For this report, 11 sheets that contain bismuth were studied. Their band gap, layer spacing, ionisation energy and energy above the bulk, as calculated with LDA in CP2K 2026.2, are shown in the table.

| crystal | form | band gap (eV) | layer spacing (Å) | ionisation energy (eV) | energy above the bulk (J/m²) |
|---|---|---|---|---|---|
| Sn2BiSb3Te8 | 2 layers | 0.35 | 13.60 | 4.894 | 0.3 |
| Bi2Te3 | 3 layers | 0.41 | 10.05 | 5.147 | 0.3 |
| Bi5SbTe9 | 2 layers | 0.48 | 10.08 | 5.157 | 0.3 |
| Bi2PICl2 | 2 layers | 0.92 | 10.63 | 5.198 | 0.3 |
| BiSbTeSe2 | 3 layers | 0.41 | 9.44 | 5.340 | 0.3 |
| LaBiS2O | 2 layers | 0.59 | 13.74 | 5.393 | 0.5 |
| Bi2TeSe2 | 2 layers | 0.62 | 9.50 | 5.602 | 0.3 |
| Bi2Se3 | 3 layers | 0.32 | 9.31 | 5.611 | 0.3 |
| Bi4Se5S | 2 layers | 0.44 | 9.28 | 5.688 | 0.3 |
| YBiI6 | 2 layers | 2.83 | 6.72 | 6.563 | 0.1 |
| CdBiClO2 | 2 layers | 2.95 | 5.83 | 7.149 | 0.9 |

On the whole, the ionisation energy tends to be lower where the layer spacing is larger. LaBiS2O departs from this tendency: its layer spacing is larger than that of Bi2Te3 (13.74 Å against 10.05 Å), yet its ionisation energy is higher (5.393 eV against 5.147 eV). Looking at the ionisation energy, the two ends of the range are CdBiClO2 with 7.149 eV and Sn2BiSb3Te8 with 4.894 eV. The mean ionisation energy is 5.228 eV for the 5 crystals that contain tellurium and 5.934 eV for the others.